## Calculated elastic constant C11 and maximum zone-centre phonon frequency without LO shift of crystals of three elements

The table below lists the elastic constant C11 and maximum zone-centre phonon frequency without LO shift of 14 crystals of three elements, all calculated with PBEsol in VASP.

```json
[
  {"crystal": "AlCuAu2 (I-4m2)", "C11 (GPa)": 184.5, "max. phonon at Γ, no LO shift (cm⁻¹)": 228.03},
  {"crystal": "KSnSb (P6_3mc)", "C11 (GPa)": 45.2, "max. phonon at Γ, no LO shift (cm⁻¹)": 174.98},
  {"crystal": "Al2CuPt (P4/mmm)", "C11 (GPa)": 257.6, "max. phonon at Γ, no LO shift (cm⁻¹)": 320.77},
  {"crystal": "YAsO4 (I4_1/a)", "C11 (GPa)": 271.2, "max. phonon at Γ, no LO shift (cm⁻¹)": 800.62},
  {"crystal": "Mg5HgO6 (P4/mmm)", "C11 (GPa)": 290.0, "max. phonon at Γ, no LO shift (cm⁻¹)": 647.09},
  {"crystal": "LuInO3 (R-3c)", "C11 (GPa)": 255.8, "max. phonon at Γ, no LO shift (cm⁻¹)": 598.87},
  {"crystal": "BaWO3 (cubic perovskite)", "C11 (GPa)": 400.5, "max. phonon at Γ, no LO shift (cm⁻¹)": 600.87},
  {"crystal": "YNi2Si2 (I4/mmm)", "C11 (GPa)": 249.0, "max. phonon at Γ, no LO shift (cm⁻¹)": 400.12},
  {"crystal": "LiAlSi (half-Heusler)", "C11 (GPa)": 129.2, "max. phonon at Γ, no LO shift (cm⁻¹)": 372.00},
  {"crystal": "Zn2PI (R3m)", "C11 (GPa)": 99.1, "max. phonon at Γ, no LO shift (cm⁻¹)": 351.74},
  {"crystal": "Zn2AsI (P3m1)", "C11 (GPa)": 85.1, "max. phonon at Γ, no LO shift (cm⁻¹)": 260.54},
  {"crystal": "Lu2MgAl (Heusler)", "C11 (GPa)": 84.2, "max. phonon at Γ, no LO shift (cm⁻¹)": 245.80},
  {"crystal": "Zr2RuB (P6_3/mmc)", "C11 (GPa)": 184.4, "max. phonon at Γ, no LO shift (cm⁻¹)": 517.89},
  {"crystal": "In5SbP4 (I-4m2)", "C11 (GPa)": 104.1, "max. phonon at Γ, no LO shift (cm⁻¹)": 313.42}
]
```

If you sort the table by maximum zone-centre phonon frequency without LO shift, you will find that a higher maximum zone-centre phonon frequency without LO shift generally means a higher elastic constant C11. One exception is worth pointing out: Zn2PI has a higher maximum zone-centre phonon frequency without LO shift than AlCuAu2 (351.74 cm⁻¹ against 228.03 cm⁻¹), but its elastic constant C11 is lower, 99.1 GPa compared with 184.5 GPa. Of all the crystals in the table, BaWO3 has the highest elastic constant C11, at 400.5 GPa, and KSnSb the lowest elastic constant C11, at 45.2 GPa. The maximum zone-centre phonon frequency without LO shift of LuInO3, 598.87 cm⁻¹, is close to the 600.87 cm⁻¹ of BaWO3, but the two crystals are clearly apart in elastic constant C11, with 255.8 GPa and 400.5 GPa. The 4 crystals that contain oxygen have a mean elastic constant C11 of 304.4 GPa, while the rest average 142.2 GPa.